## Crystals of three elements: calculated density and mean nearest-neighbour distance

The entries of the following table give the density and mean nearest-neighbour distance of 9 crystals of three elements, as computed with PBE in VASP 6.6.1. Of the quantities in the table, the mean atomic mass is the one that follows from the formula rather than from a calculation.

| crystal | structure | density (g/cm³) | mean atomic mass (u) | mean nearest-neighbour distance (Å) |
|---|---|---|---|---|
| NbRuN2 | P3m1 | 7.31 | 55.5 | 1.9875 |
| In2TeS | P2/m | 5.38 | 97.3 | 2.6602 |
| Al8Cu3Ir | C2 | 5.45 | 49.9 | 2.5164 |
| Mn4AsP3 | P-6m2 | 5.92 | 48.4 | 2.3618 |
| SrSnSe3 | Pnma | 5.19 | 88.6 | 2.8071 |
| AlIn3Sb4 | P3m1 | 5.11 | 107.3 | 2.8033 |
| MgCdS2 | P4/mmm | 4.28 | 50.2 | 2.6908 |
| AlGaSe3 | R-3 | 5.10 | 66.7 | 2.5450 |
| CdAgSb | half-Heusler | 7.59 | 114.0 | 2.8960 |

The mean nearest-neighbour distance ranges from 1.9875 Å for NbRuN2 to 2.8960 Å for CdAgSb. On the whole, the mean nearest-neighbour distance follows the mean atomic mass, with crystals of higher mean atomic mass mostly showing a larger mean nearest-neighbour distance.

The trend does not hold for every pair. For NbRuN2 the mean atomic mass is 55.5 u, higher than the 49.9 u of Al8Cu3Ir, but the mean nearest-neighbour distance of NbRuN2 is 1.9875 Å, which is smaller than the 2.5164 Å found for Al8Cu3Ir. Another such case concerns AlGaSe3 and MgCdS2. Of the two, AlGaSe3 has the higher mean atomic mass, 66.7 u as opposed to 50.2 u. Even so, its mean nearest-neighbour distance is smaller, with 2.5450 Å for AlGaSe3 and 2.6908 Å for MgCdS2.